Calculated volume per atom, net spin moment per atom and density for 8 crystals that contain aluminium follow. Method: PBEsol, program: VASP. The mean atomic mass column comes from the chemical formula, not from the calculations.

```
crystal              volume per atom (Å³)  net moment per atom (μB)  density (g/cm³)  mean atomic mass (u)
La2AlRuO6 (Fm-3m)                   11.35                       0.1              7.3                  50.2
Al8Co3Ni5 (Pmmm)                    11.57                       0.1              6.2                  42.9
AlCo4Mo (F-43m)                     11.43                       0.1              8.7                  59.8
Ti3AlCo4 (Im-3m)                    12.30                       0.2              6.9                  50.8
Al2Co3Ir3 (P-6m2)                   12.63                       0.4             13.3                 100.9
SrEuAl6Ru4 (P6/mmm)                 17.63                       0.6              6.3                  67.1
Mn2Al3Co (P4/mmm)                   12.24                       0.8              5.6                  41.6
TaMn2AlO6 (Fm-3m)                   10.89                       1.0              6.3                  41.4
```

As a rule, the density is higher in crystals whose mean atomic mass is higher. SrEuAl6Ru4 and La2AlRuO6 go against this tendency. SrEuAl6Ru4 has the higher mean atomic mass (67.1 u against 50.2 u), yet its density is lower: 6.3 g/cm³ against 7.3 g/cm³.

Density is mean atomic mass divided by volume per atom. The atoms of SrEuAl6Ru4 are heavier than those of La2AlRuO6, but they also occupy more space, 17.63 Å³ against 11.35 Å³. The larger volume per atom makes SrEuAl6Ru4 the less dense of the two. At the top of the density range is Al2Co3Ir3 with 13.3 g/cm³. At the bottom is Mn2Al3Co with 5.6 g/cm³.